We report the density of states near the Fermi level, change in volume per atom and distance to the site's neighbours of 17 point defects in crystals that contain gold. The values were obtained from PBE calculations in VASP 6.6.1.

| crystal | crystal structure | defect | DOS within 0.4 eV of the Fermi level (states/eV per atom) | change in volume (%) | mean distance to neighbours (Å) |
|---|---|---|---|---|---|
| Tl2Au | I4/mcm | 6.25% Pb | 0.447 | -0.072 | 3.575 |
| KAu4Sn2 | I4/mcm | Na-doped, cell of 28 atoms | 0.345 | -1.448 | 3.397 |
| LiAuSn | P6_3/mmc | 25% Cd | 0.299 | 3.643 | 3.150 |
| HfCdAu2Sn2 | R3m | P-doped, cell of 24 atoms | 0.283 | 0.113 | 3.129 |
| Hf2Au | I4/mmm | 5.56% Nb | 0.545 | -0.576 | 3.085 |
| Mg3Au | P6_3/mmc | Cd-doped, −0.8% biaxial strain in the (0001) plane, cell of 32 atoms | 0.299 | 0.140 | 2.970 |
| AgAu | R-3m | 12.5% Zn | 0.302 | -1.002 | 2.907 |
| CuAuSnBi | P3m1 | Sb-doped, cell of 36 atoms | 0.392 | 0.043 | 2.872 |
| AuPdSn2 | P-3m1 | Ge-doped, cell of 36 atoms | 0.416 | 1.375 | 2.866 |
| CuAu5Sn6 | R-3 | 10% Zn | 0.376 | -0.426 | 2.841 |
| Au3Pt3Mo2 | P4mm | 8.33% Zn | 1.498 | -0.507 | 2.831 |
| CuAuSn2 | P3m1 | 11.1% Li | 0.350 | -0.631 | 2.828 |
| AuPd | R-3m | Fe-doped, cell of 32 atoms | 0.683 | -0.403 | 2.827 |
| CuAu2Pd3Sn6 | P-3m1 | 25% Ga | 0.404 | 0.230 | 2.823 |
| MgAlAu2 | P6_3/mmc | Sn-doped, cell of 32 atoms | 0.234 | 1.667 | 2.805 |
| NaAu2 | cubic Laves | Ag-doped, cell of 24 atoms | 0.259 | 0.136 | 2.801 |
| LaAu2Si2 | I4/mmm | Pt-doped, cell of 25 atoms | 0.311 | -0.720 | 2.497 |

The distance to the site's neighbours is largest for Tl2Au with 6.25% Pb and smallest for Pt-doped LaAu2Si2. The data give no clear sign that the distance to the site's neighbours depends on the density of states near the Fermi level.